# Calculated outward shift of the neighbours, defect formation energy, maximum shift of a host atom and gap between filled and empty levels of point defects in crystals that contain aluminium

The table covers 6 point defects in crystals that contain aluminium. Each row gives outward shift of the neighbours, defect formation energy, maximum shift of a host atom and gap between filled and empty levels as calculated with r2SCAN, using the unnamed code.

```
crystal	crystal structure	defect	mean outward shift of neighbours (Å)	defect formation energy (eV)	max. shift of a host atom (Å)	gap between filled and empty levels (eV)
Al2In3As5	R3m	In-on-Al antisite (site 1 of 2), cell of 40 atoms	0.1	0.349	0.147	0.7
GaAlAs2	I-42d	Ga-on-As antisite, cell of 40 atoms	0.0	2.989	0.099	0.1
Al4AsP3	Amm2	P vacancy (site 2 of 2), cell of 31 atoms	-0.1	4.639	0.395	0.4
Al3Ga4InSb6As2	Pm	Sb vacancy (site 6 of 6), cell of 31 atoms	-0.2	3.296	0.749	0.0
Al4SbAs2P	P-42m	As vacancy, cell of 63 atoms	-0.2	3.846	0.424	0.0
AlGa2InAs4	P-4m2	In vacancy, cell of 63 atoms	-0.3	3.383	0.369	0.0
```

Of the crystals in the table, 3 contain gallium. Their mean gap between filled and empty levels is 0.0 eV, against 0.4 eV for the others. Crystals with a larger gap between filled and empty levels mostly have a larger outward shift of the neighbours as well, though not without exception. The P vacancy in Al4AsP3 and the Ga-on-As antisite in GaAlAs2 go against this: the P vacancy in Al4AsP3 has the larger gap between filled and empty levels (0.4 eV against 0.1 eV), yet its outward shift of the neighbours is smaller, -0.1 Å against 0.0 Å.